Computed volume per atom and lattice thermal conductivity at 300 K of crystals of space group P-4m2

Below are the volume per atom and lattice thermal conductivity at 300 K of 8 crystals of space group P-4m2. None of these numbers are measured. They come from PET-OMat-S+D3(BJ) calculations done in UPET. Keep in mind that the average atomic mass is simply worked out from the formula and involves no calculation of the crystal.

| crystal | mean atomic mass (u) | volume per atom (Å³) | lattice thermal conductivity at 300 K (W/(m K)) |
|---|---|---|---|
| MgZnTe2 | 86.22 | 30.612 | 9.9 |
| GaAlSb2 | 85.06 | 28.998 | 32.3 |
| Ga2BiAs | 105.84 | 27.357 | 8.4 |
| Ga2AsP | 61.34 | 21.511 | 35.5 |
| AlBAs2 | 46.91 | 18.031 | 78.1 |
| YInN2 | 57.94 | 16.888 | 41.1 |
| YScN2 | 40.47 | 16.068 | 44.4 |
| AlBP2 | 24.93 | 15.589 | 99.3 |

The highest lattice thermal conductivity at 300 K in the table belongs to AlBP2 (99.3 W/(m K)), and the lowest to Ga2BiAs (8.4 W/(m K)). If you compare mean atomic masses and lattice thermal conductivities at 300 K, the crystals with the higher mean atomic masses mostly have the lower lattice thermal conductivities at 300 K. AlBAs2 and YScN2 are a case where the trend breaks. Although AlBAs2 has the higher mean atomic mass, at 46.91 u versus 40.47 u, its lattice thermal conductivity at 300 K is higher, at 78.1 W/(m K) versus 44.4 W/(m K). If you take only the 3 crystals that contain aluminium, their mean lattice thermal conductivity at 300 K is 69.9 W/(m K). For the others it is 27.9 W/(m K).